Band gap, density and mean nearest-neighbour distance across a set of crystals of three elements

This section looks at 10 crystals of three elements. For each of them, the band gap, density and mean nearest-neighbour distance were calculated with revPBE, using SIESTA.

| crystal | band gap (eV) | density (g/cm³) | mean nearest-neighbour distance (Å) |
|---|---|---|---|
| HfSi2O6 (C222) | 5.2 | 3.50 | 1.6733 |
| PbTiO3 (P4mm) | 2.1 | 6.89 | 2.0076 |
| GaB2As3 (Imm2) | 0.8 | 5.04 | 2.1771 |
| Y3GaN4 (P3m1) | 0.8 | 4.80 | 2.1821 |
| Ti3AlC (Pm-3m) | 0.0 | 4.08 | 2.2756 |
| Sc2InN3 (P-3m1) | 1.1 | 5.56 | 2.2861 |
| ZrTaSi4 (Amm2) | 0.0 | 6.60 | 2.5678 |
| Cd2TeSe (P3m1) | 0.3 | 5.18 | 2.7770 |
| CsHg4As3 (P4/mmm) | 0.0 | 8.53 | 2.9275 |
| NaYBi (I4/mmm) | 0.0 | 5.82 | 3.1864 |

As a rough trend, the band gap is smaller for crystals whose mean nearest-neighbour distance is larger. Cd2TeSe departs from this tendency: its mean nearest-neighbour distance is larger than that of Ti3AlC (2.7770 Å against 2.2756 Å), yet its band gap is larger (0.3 eV against 0.0 eV).